Crystals that contain silicon: density and volume per atom

The table below lists the density and volume per atom of 13 crystals that contain silicon, all calculated with PBE in VASP.

```
crystal            density (g/cm³)  volume per atom (Å³)
Ta2WSi4Ge (Pmm2)               9.6                15.743
HfTaSi2 (Pmmn)                10.2                16.860
TiFe6Si6 (P6/mmm)              5.9                12.019
PdSi2 (P6_3/mmc)               5.9                15.316
Si4GeSnC4 (R3m)                4.4                13.336
MgSi2 (CdI2 type)              2.3                19.422
Si5Sn2C (Cm)                   3.9                20.565
YAlCo3Si (P6/mmm)              6.2                14.221
LaTaSi2O8 (I-4)                6.4                10.886
LaCo2SiGe (I4mm)               7.1                16.681
CoMoSi4 (P4/mmm)               5.2                14.233
ScInSiGeO7 (P1)                4.4                12.643
ZrTaSi2 (Pmn2_1)               8.3                16.491
```

For these crystals, the density does not follow the volume per atom in any obvious way. Density follows directly from two numbers: the mean atomic mass in u and the volume per atom in Å³. Their ratio times 1.6605 is the density in g/cm³.